Data set on sheets that contain antimony: mean nearest-neighbour distance and ionisation energy

The table below lists the mean nearest-neighbour distance and ionisation energy of 7 sheets that contain antimony, as calculated with r2SCAN+rVV10 in VASP.

```
crystal                   form  mean nearest-neighbour distance (Å)  ionisation energy (eV)
BiSbTe2Se         single layer                               3.0125                   5.318
SnBiSbTe4             2 layers                               3.0550                   4.920
Ge2Sb2Se5         single layer                               2.7867                   5.309
PbSb2Te4          single layer                               3.0837                   5.236
BSb               single layer                               2.1465                   4.670
CoSbS3                2 layers                               2.3160                   5.211
Ge2Sb2S5   parallel, S over Sb                               2.6678                   5.438
```

For the crystals listed here, the mean nearest-neighbour distance and the ionisation energy appear to be unrelated.